## Net spin moment per atom, work function, density of states near the Fermi level and surface energy in films with (001) faces

Values of net spin moment per atom, work function, density of states near the Fermi level and surface energy are given for 15 films with (001) faces. All were obtained from PBEsol calculations performed with VASP 6.6.1.

| crystal | crystal structure | film | net moment per atom (μB) | work function (eV) | DOS within 0.2 eV of the Fermi level (states/eV per atom) | surface energy (J/m²) |
|---|---|---|---|---|---|---|
| GdN(001) | rock salt | 9.8 Å | 3.50 | 2.739 | 0.0 | 0.994 |
| LaMnSi2(001) | Cmcm | 8.0 Å | 0.55 | 3.678 | 0.6 | 1.571 |
| Fe(001) | bcc | 5.6 Å | 2.63 | 4.091 | 1.5 | 3.046 |
| AlCo(001) | C2/m | 11.6 Å | 0.19 | 4.446 | 0.9 | 2.177 |
| Fe2Ni(001) | Cmcm | 6.8 Å | 2.03 | 4.502 | 1.1 | 2.704 |
| Ni2Pt(001) | Immm | 11.6 Å | 0.57 | 4.658 | 1.7 | 2.323 |
| CoCu2(001) | I4/mmm | 16.5 Å | 0.54 | 4.727 | 0.9 | 1.839 |
| CrB(001) | Cmcm | 7.2 Å | 0.28 | 4.825 | 0.8 | 4.332 |
| Cr3Se4(001) | C2/m | 16.8 Å | 1.37 | 4.849 | 0.4 | 1.222 |
| MnFe2(001) | Fmmm | 17.8 Å | 1.69 | 4.982 | 1.2 | 2.914 |
| FeCo(001) | Imma | 15.9 Å | 2.19 | 4.987 | 0.8 | 2.613 |
| CoCu(001) | P2/m | 18.2 Å | 0.79 | 5.005 | 0.9 | 2.014 |
| Ni(001) | fcc | 10.4 Å | 0.64 | 5.053 | 1.7 | 2.613 |
| FeCo2(001) | Cmcm | 4.1 Å | 2.00 | 5.056 | 1.2 | 2.427 |
| CoPt(001) | C2/m | 8.8 Å | 1.17 | 5.361 | 1.2 | 2.364 |

The surface energy does not vary in any consistent way with the net spin moment per atom among these crystals.